For 7 crystals of three elements, the elastic constant C12, elastic constant C44, Poisson's ratio and longitudinal speed of sound were calculated with PBEsol+D3(BJ) using VASP, and the results are given below.

```
crystal   structure  C12 (GPa)  C44 (GPa)  Poisson's ratio  longitudinal speed of sound (km/s)
Sr3BiN        Pm-3m      20.76       40.9            0.175                                4.27
Sr3BiP        Pm-3m       4.77       16.3            0.215                                3.85
Sr3BiAs       Pm-3m       3.44       13.5            0.227                                3.62
ZnBeS2        P-4m2      38.58       61.8            0.282                                6.60
ZnCd3Te4      P-43m      42.55       22.3            0.354                                3.40
CuInS2        P-4m2      48.43       34.1            0.362                                4.84
ZnCd3Se4      P-43m      53.67       24.9            0.371                                3.78
```

A higher elastic constant C12 is, as a rule, accompanied by a higher Poisson's ratio. The tendency does not hold for Sr3BiN and Sr3BiAs. Although the elastic constant C12 of Sr3BiN, 20.76 GPa, is higher than that of Sr3BiAs, 3.44 GPa, its Poisson's ratio of 0.175 is lower than the 0.227 of Sr3BiAs. The 3 crystals that contain strontium have a mean elastic constant C12 of 9.66 GPa, the others one of 45.81 GPa.